# Calculated effective electron mass and band gap for crystals of space group Cm

The table lists effective electron mass and band gap for 9 crystals of space group Cm, calculated with PBEsol+D3(BJ) in SIESTA. All calculations used structures relaxed earlier with PBEsol. The formula alone gives the mean atomic mass. It is not a calculated result.

| crystal | electron mass (mₑ) | mean atomic mass (u) | band gap (eV) |
|---|---|---|---|
| ZnCd3Se4 | 0.1 | 90 | 0.77 |
| AlIn4P5 | 0.1 | 64 | 1.16 |
| Ga3AsP2 | 0.2 | 58 | 1.05 |
| AlGa6InN8 | 0.2 | 42 | 1.58 |
| Mg2Zn3O5 | 0.2 | 32 | 1.63 |
| In2SiGeO7 | 0.3 | 40 | 2.38 |
| Al5InN6 | 0.3 | 28 | 2.61 |
| Cs6ZnSnS6 | 0.4 | 84 | 1.98 |
| AlInB6N8 | 0.6 | 20 | 1.86 |

On the whole, the effective electron mass is larger where the band gap is larger. Compared with AlInB6N8, Al5InN6 has the larger band gap (2.61 eV against 1.86 eV), yet its effective electron mass of 0.3 mₑ is smaller than the 0.6 mₑ of AlInB6N8. For the 5 crystals that contain indium, the band gap averages 1.92 eV. The remaining crystals average 1.36 eV. At 2.61 eV, the band gap of Al5InN6 is the largest band gap in the table. At 0.77 eV, that of ZnCd3Se4 is the smallest band gap.

The band gaps here, from PBEsol+D3(BJ), are likely smaller than measured values.